## Calculated mean nearest-neighbour distance and formation energy of crystals that contain nickel

For 10 crystals that contain nickel, the mean nearest-neighbour distance and formation energy were calculated with PBEsol in the unnamed plane-wave code. The values are given below. Values of mean atomic mass follow directly from the chemical formula.

```
crystal,structure,mean nearest-neighbour distance (Å),mean atomic mass (u),formation energy (eV/atom)
ZnNiO2,P-4m2,1.93,39.0,-0.89
Co2NiS4,spinel,2.16,43.5,-0.60
NiRuSi4,P4/mmm,2.35,45.4,-0.43
CoNiMo6B6,C2/m,2.08,54.2,-0.57
NiIr2RuSi8,Cmmm,2.38,64.1,-0.48
Y2MnCo2Ni,Pmna,2.61,68.2,-0.18
FeNi6Pt,Fm-3m,2.51,75.4,-0.06
NiCu2Sn,Amm2,2.56,76.1,-0.09
ZrInCdNi2,Cmmm,2.57,87.2,-0.23
NiSn4,Ccce,2.69,106.7,-0.16
```

Crystals with a larger mean nearest-neighbour distance mostly have a higher mean atomic mass as well. Y2MnCo2Ni and NiCu2Sn run against this. Y2MnCo2Ni has the larger mean nearest-neighbour distance (2.61 Å against 2.56 Å), but its mean atomic mass, 68.2 u, is lower than the 76.1 u of NiCu2Sn.